## Calculated mean nearest-neighbour distance and density of crystals that contain tungsten

Using r2SCAN in the unnamed plane-wave code, we obtained the mean nearest-neighbour distance and density of 16 crystals that contain tungsten. The table shows them. The mean atomic mass follows directly from the composition. It is not computed.

| crystal | mean nearest-neighbour distance (Å) | mean atomic mass (u) | density (g/cm³) |
|---|---|---|---|
| W2MoSn6 (C222) | 2.8985 | 130.7 | 11.161 |
| TaAl2W (P4/mmm) | 2.7693 | 104.7 | 10.948 |
| TaW5Mo2 (I4/mmm) | 2.7521 | 161.5 | 16.713 |
| TaW12Mo (P-1) | 2.7361 | 177.4 | 18.398 |
| WMo (Pmm2) | 2.7348 | 139.9 | 14.725 |
| Zr2WMoSi4Ge4 (Pmc2_1) | 2.7317 | 72.1 | 7.634 |
| Al2WMo5 (P-4m2) | 2.5454 | 89.7 | 9.820 |
| Ta2WN3 (P-6m2) | 2.2065 | 98.0 | 15.388 |
| W3MoN4 (P-6m2) | 2.1785 | 87.9 | 14.366 |
| W3Mo5N8 (Pm) | 2.1528 | 71.5 | 11.832 |
| Ta5WN6 (Cm) | 2.0723 | 97.7 | 14.396 |
| ZrTiW2N2 (Amm2) | 2.0480 | 89.1 | 11.250 |
| Hf3WO8 (Immm) | 2.0408 | 70.6 | 9.562 |
| V6WN7 (R-3) | 2.0133 | 42.0 | 7.859 |
| Hf2NbWO8 (Cm) | 1.9921 | 63.5 | 8.114 |
| SrWO4 (I4_1/a) | 1.9178 | 55.9 | 6.330 |

W2MoSn6 has the largest mean nearest-neighbour distance, 2.8985 Å. SrWO4 has the smallest mean nearest-neighbour distance, 1.9178 Å. In most cases, a higher mean atomic mass goes with a larger mean nearest-neighbour distance.

Ta5WN6 and Zr2WMoSi4Ge4 go against this trend. The mean atomic mass of Ta5WN6 is higher (97.7 u against 72.1 u). Yet its mean nearest-neighbour distance is smaller: 2.0723 Å against 2.7317 Å. Zr2WMoSi4Ge4 and W3Mo5N8 have nearly the same mean atomic mass, 72.1 u and 71.5 u. Their mean nearest-neighbour distances differ clearly: 2.7317 Å and 2.1528 Å.

Some of these crystals exist only on paper. The calculations do not show whether all of them can be made.